Calculated change in volume per atom, substitution energy and distance to the site's neighbours for gallium-doped crystals

Here are 18 gallium-doped crystals. The columns show change in volume per atom, substitution energy and distance to the site's neighbours. These are calculated values. The method is MACE-MPA-0, and the program is MACE.

| crystal | crystal structure | defect | change in volume (%) | substitution energy (eV) | mean distance to neighbours (Å) |
|---|---|---|---|---|---|
| TiSi2O6 | C222 | Ga-doped, cell of 36 atoms | -0.453 | 5.5 | 1.8205 |
| KAlSiO4 | P31c | Ga-doped, cell of 42 atoms | 2.337 | 4.8 | 1.8385 |
| AgBC4N4 | P-43m | Ga-doped, cell of 40 atoms | 4.967 | 2.1 | 1.9557 |
| ZnSiO3 | R32 | Ga-doped, cell of 40 atoms | 1.744 | 2.4 | 2.0048 |
| HfSiO4 | Cmmm | Ga-doped, cell of 24 atoms | 3.699 | 2.8 | 2.0388 |
| ZnHgS2 | P3m1 | Ga-doped, cell of 36 atoms | 0.495 | 0.4 | 2.3656 |
| Si7Ge | R3m | Ga-doped, +1% biaxial strain in the (0001) plane, cell of 32 atoms | 0.174 | 0.3 | 2.3811 |
| Al3AsP2 | Imm2 | Ga-doped, cell of 30 atoms | 0.114 | 0.4 | 2.4127 |
| AlIr | CsCl type | Ga-doped, cell of 32 atoms | 0.241 | 1.1 | 2.6188 |
| In2Ni3S2 | R-3m | Ga-doped, cell of 28 atoms | -1.101 | 0.1 | 2.6408 |
| AlPd | CsCl type | Ga-doped, cell of 32 atoms | 0.203 | 0.6 | 2.6728 |
| Rh2Sn | Pnma | Ga-doped, cell of 24 atoms | -1.443 | -0.1 | 2.6966 |
| FeGe | P2_13 | Ga-doped, cell of 32 atoms | 0.403 | -0.1 | 2.7004 |
| ZnCdTe2 | R3m | Ga-doped, cell of 28 atoms | -1.372 | 0.5 | 2.7016 |
| CoIr2Si6 | P-3m1 | Ga-doped, cell of 36 atoms | 0.279 | 0.0 | 2.7264 |
| YAl2 | cubic Laves | Ga-doped, cell of 24 atoms | -0.308 | -0.1 | 2.7895 |
| Ti2SnC | P6_3/mmc | Ga-doped, cell of 32 atoms | -1.107 | -0.1 | 3.0419 |
| SrYPb6 | Fm-3m | Ga-doped, cell of 32 atoms | -0.934 | 0.1 | 3.4226 |

- Consider the crystals that contain oxygen. There are 4 of them. On average their substitution energy is 3.9 eV, against 0.4 eV for the others.
- A larger distance to the site's neighbours mostly goes with a lower substitution energy. The link is not strict.
- An exception is Ga-doped AlPd compared with Ga-doped Si7Ge. Its distance to the site's neighbours is larger: 2.6728 Å versus 2.3811 Å. Its substitution energy is higher: 0.6 eV versus 0.3 eV.

Defects are treated as neutral. Any atom added or removed is exchanged with its pure element.